**Exercise: comparing lattice parameter a and bulk modulus across crystals of space group P3m1 that contain sulfur**

Let us work through a set of 10 crystals of space group P3m1 that contain sulfur. Their lattice parameter a and bulk modulus were calculated with the unnamed code at the PBE+D3(BJ) level and are listed below. The mean atomic mass listed here follows from the formula and does not depend on the calculations.

| crystal | a (Å) | mean atomic mass (u) | bulk modulus (GPa) |
|---|---|---|---|
| Ga3InSe3S | 3.787 | 74.12 | 30 |
| Ga3InS4 | 3.656 | 56.53 | 33 |
| SnSeS | 3.754 | 76.58 | 35 |
| Ge3SeS5 | 3.442 | 50.80 | 40 |
| Ti2Se3S | 3.447 | 60.78 | 43 |
| Ti3SeS5 | 3.379 | 42.54 | 45 |
| CdHgTeS | 4.388 | 118.16 | 45 |
| Re2TeSe2S | 3.244 | 115.00 | 51 |
| NbMoSe2S2 | 3.288 | 68.49 | 56 |
| ScInCS | 3.836 | 50.96 | 62 |

Reading down the lattice parameter a column, CdHgTeS has the largest value at 4.388 Å, and Re2TeSe2S has the smallest at 3.244 Å. There is no obvious tendency linking bulk modulus and lattice parameter a among these crystals. If we pick out the 7 crystals that contain selenium, their mean lattice parameter a is 3.477 Å, compared with 3.960 Å for the remaining ones.